# Longitudinal speed of sound, mean nearest-neighbour distance and shear modulus in crystals of space group C2/c

For 13 crystals of space group C2/c, the longitudinal speed of sound, mean nearest-neighbour distance and shear modulus given below were calculated with MACE-MPA-0 using MACE.

| crystal | longitudinal speed of sound (km/s) | mean nearest-neighbour distance (Å) | shear modulus (GPa) |
|---|---|---|---|
| Fe4B3 | 7.55 | 1.96 | 137.69 |
| PtP2 | 5.69 | 2.26 | 84.16 |
| Ga2Si2O7 | 7.04 | 1.67 | 65.65 |
| PtAs2 | 4.42 | 2.45 | 51.80 |
| Ga2Ge2O7 | 5.67 | 1.78 | 48.43 |
| LaBiO4 | 4.80 | 2.17 | 47.79 |
| PdAs2 | 4.32 | 2.45 | 36.28 |
| NaFeSn2O6 | 4.74 | 2.04 | 26.74 |
| SrCa2Te3 | 3.80 | 3.21 | 22.57 |
| Zn3As2O8 | 3.87 | 1.77 | 18.83 |
| Li2PbO2 | 3.21 | 1.95 | 12.63 |
| In2CuSn2 | 2.84 | 2.77 | 10.62 |
| NbAg3O4 | 2.87 | 2.00 | 9.52 |

Fe4B3 has the highest longitudinal speed of sound in the table, at 7.55 km/s, and In2CuSn2 the lowest, at 2.84 km/s. Crystals with a higher shear modulus generally have a higher longitudinal speed of sound. Although the shear modulus of PtAs2 is higher than that of LaBiO4 (51.80 GPa against 47.79 GPa), its longitudinal speed of sound is lower (4.42 km/s against 4.80 km/s).